The table below lists the maximum atomic spin moment and density of states near the Fermi level of 13 point defects in crystals that contain manganese. All values were calculated with r2SCAN in VASP. The calculations rest on crystal structures obtained beforehand by relaxation with PBE.

| crystal | crystal structure | defect | max. spin moment of an atom (μB) | DOS within 0.4 eV of the Fermi level (states/eV per atom) |
|---|---|---|---|---|
| HfMnBe24 | C2/m | Hf-on-Be antisite (site 6 of 10), cell of 26 atoms | 2.673 | 0.2 |
| NaLiMn2S4 | Pmm2 | 25% As | 3.823 | 0.2 |
| MnB2 | P6/mmm | Mn vacancy, cell of 23 atoms | 2.883 | 0.3 |
| MnNi | CsCl type | Mn vacancy, cell of 31 atoms | 3.834 | 0.3 |
| MnPtSb | half-Heusler | Mn vacancy, cell of 23 atoms | 4.100 | 0.4 |
| NaMnP | P4/nmm | 25% S | 2.328 | 0.5 |
| Mn6Ga2CN | P4/mmm | 8.33% Cu | 3.012 | 0.5 |
| MnInNi2 | Heusler | Mn-on-Ni antisite, cell of 32 atoms | 3.912 | 0.6 |
| MnFe2Ni7Pd2 | Pm | 14.3% Al | 3.814 | 0.6 |
| KMnP | P4/nmm | 25% Rb, −1.5% biaxial strain in the (001) plane | 2.241 | 0.6 |
| CaMnSi | P4/nmm | Ge-doped, cell of 24 atoms | 3.149 | 0.7 |
| Mn3Si | Fm-3m | Mn vacancy (next to 8 Mn), cell of 31 atoms | 2.940 | 0.8 |
| MnFe3Ni4 | I4/mmm | 16.7% Cr | 3.574 | 0.9 |

No evident connection between the maximum atomic spin moment and the density of states near the Fermi level can be discerned in these data. With maximum atomic spin moments of 2.883 μB and 2.940 μB, the Mn vacancy in MnB2 and the Mn vacancy in Mn3Si are nearly alike in this respect. Their densities of states near the Fermi level, however, are 0.3 states/eV per atom and 0.8 states/eV per atom respectively.